Using VASP at the PBE level, the formation energy, lattice parameter a and net spin moment per atom outside the frozen 4f shells were computed for 9 crystals of space group P6_3/m that contain carbon, and the table below reports them. While the other values are calculated, the mean atomic mass is simply obtained from the chemical formula.

```
crystal     mean atomic mass (u)  formation energy (eV/atom)  a (Å)  net moment per atom, without frozen 4f (μB)
Tb3Mn2C6                    59.9                       -0.28   8.12                                         0.21
Dy3Mn2C6                    60.9                       -0.29   8.09                                         0.21
Tm3Mn2C6                    62.6                       -0.29   8.03                                         0.19
Dy3Mn2B3C3                  60.5                       -0.40   8.27                                         0.12
ErCo3C4                     49.0                        0.43   7.76                                         0.00
Nd3NiB3C3                   56.0                       -0.01   8.99                                         0.00
Er3V2C6                     61.4                       -0.36   8.30                                         0.00
HoCo3BC3                    48.6                        0.18   7.71                                         0.00
Ho3Ni2B3C3                  61.9                       -0.36   8.21                                         0.00
```

Among all entries, ErCo3C4 shows the highest formation energy and Dy3Mn2B3C3 the lowest formation energy, with values of 0.43 eV/atom and -0.40 eV/atom respectively. In general, a higher mean atomic mass goes along with a lower formation energy in these crystals, with some exceptions. Not every pair fits the tendency. The mean atomic mass of Tm3Mn2C6 (62.6 u) is higher than that of Dy3Mn2B3C3 (60.5 u), but the formation energy of Tm3Mn2C6, -0.29 eV/atom, is higher than the -0.40 eV/atom found for Dy3Mn2B3C3. A mean formation energy of -0.32 eV/atom is found for the 4 crystals that contain manganese, and one of -0.02 eV/atom for the remaining crystals.